# Maximum atomic spin moment and maximum gap near the Fermi level in a set of point defects in crystals that contain yttrium

Here we look at 8 point defects in crystals that contain yttrium. Their maximum atomic spin moment and maximum gap near the Fermi level were calculated with PBE, using SIESTA, and are given in the table. For the crystal structures we relied on a previous relaxation done with PBEsol.

| crystal | crystal structure | defect | max. spin moment of an atom (μB) | max. gap near the Fermi level (eV) |
|---|---|---|---|---|
| LaYTa2O8 | P2 | W-doped, cell of 24 atoms | 0.664 | 2.98 |
| YAl2InN4 | P-42m | 6.25% C | 0.553 | 0.91 |
| LuYO2F2 | R3m | S-doped, cell of 24 atoms | 0.527 | 4.55 |
| YScIn2N4 | Pm | 6.25% C | 0.311 | 0.82 |
| La5YO9 | R3 | La vacancy (site 3 of 3), cell of 29 atoms | 0.306 | 4.02 |
| YTaSi2O8 | I-4m2 | Ta-on-Si antisite (site 2 of 2), cell of 36 atoms | 0.225 | 3.18 |
| LuYF6 | P2/m | F vacancy (next to 3 F, 2 Lu and 1 Y), cell of 31 atoms | 0.214 | 5.33 |
| Y2AlN3 | R3 | N vacancy (next to 1 Al and 3 Y), cell of 23 atoms | 0.170 | 0.87 |

The largest maximum gap near the Fermi level we found belongs to the F vacancy in LuYF6, at 5.33 eV. The smallest belongs to YScIn2N4 with 6.25% C, at 0.82 eV. We looked for a link between the maximum atomic spin moment and the maximum gap near the Fermi level, but in this table there is no clear one. The 3 crystals that contain nitrogen have a mean maximum gap near the Fermi level of 0.87 eV, compared with 4.01 eV for the others.